Surface energy and mean nearest-neighbour distance of films that contain tungsten

Listed below are the surface energy and mean nearest-neighbour distance of 10 films that contain tungsten, as calculated with r2SCAN in GPAW 26.7.0.

\begin{tabular}{lrrrr}
\hline
crystal & crystal structure & film & surface energy (J/m²) & mean nearest-neighbour distance (Å) \\
\hline
WMo(010) & Cmme & 8.9 Å & 3.236 & 2.6694 \\
WMo2(0001) & CdI2 type & 10.9 Å & 3.232 & 2.5963 \\
ReW3(010) & Immm & 4.4 Å & 3.073 & 2.5624 \\
NbW(010) & Cmmm & 9.1 Å & 2.781 & 2.7303 \\
WMoSi4(100) & Cmmm & 9.0 Å & 2.337 & 2.5305 \\
W2Si3Ge(010) & Amm2 & 9.1 Å & 2.221 & 2.5205 \\
W2MoSi6(001) & C222 & 6.6 Å & 2.156 & 2.5170 \\
WMoSi3Ge(010) & Amm2 & 4.6 Å & 2.091 & 2.5237 \\
WSi2(0001) & P6\_222 & 8.8 Å & 2.031 & 2.4880 \\
VWSi2Ge2(110) & P4/mmm & 4.6 Å & 1.771 & 2.5250 \\
\hline
\end{tabular}

Of all entries, NbW(010) has the largest mean nearest-neighbour distance (2.7303 Å) and WSi2(0001) the smallest (2.4880 Å). As a tendency, mean nearest-neighbour distance and surface energy rise together. Entries with a larger mean nearest-neighbour distance generally show a higher surface energy. Against this tendency, VWSi2Ge2(110) has a larger mean nearest-neighbour distance than W2MoSi6(001) (2.5250 Å against 2.5170 Å) but a lower surface energy (1.771 J/m² against 2.156 J/m²).